### Crystals that contain aluminium compared by volume per atom and maximum zone-centre phonon frequency without LO shift

The table below lists the volume per atom and maximum zone-centre phonon frequency without LO shift of 12 crystals that contain aluminium. All values were calculated with PBEsol in VASP.

```
crystal              volume per atom (Å³)  max. phonon at Γ, no LO shift (cm⁻¹)
ScAlB2N4 (R3m)                       8.89                                  1114
ScAl2BiO6 (P4/mmm)                  10.01                                   808
AlGa2AsN2 (Imm2)                    14.21                                   640
Al2CuIr (P6_3mc)                    14.44                                   387
ThAl8Pd4 (I4/mmm)                   16.23                                   398
MgZrAlIr (F-43m)                    16.35                                   337
ZrAl2 (cubic Laves)                 17.35                                   482
AlInSbN (P-4m2)                     20.25                                   569
Al4GaAsP4 (Cm)                      20.86                                   435
Al5As2P3 (Imm2)                     21.40                                   435
ZnAlAsSe (R3m)                      22.65                                   364
AlIn5As6 (Cm)                       27.27                                   328
```

The volume per atom and the maximum zone-centre phonon frequency without LO shift tend to move in opposite directions: where the volume per atom is larger, the maximum zone-centre phonon frequency without LO shift is mostly lower. Here is one case that does not fit: the volume per atom is 20.25 Å³ for AlInSbN and 14.44 Å³ for Al2CuIr, while the maximum zone-centre phonon frequency without LO shift is 569 cm⁻¹ for AlInSbN and 387 cm⁻¹ for Al2CuIr, so AlInSbN has the higher maximum zone-centre phonon frequency without LO shift of the two.

We can split the table into two groups: 5 crystals that contain arsenic, with a mean volume per atom of 21.28 Å³, and the rest, with a mean of 14.79 Å³. The largest volume per atom belongs to AlIn5As6 (27.27 Å³), and the smallest to ScAlB2N4 (8.89 Å³).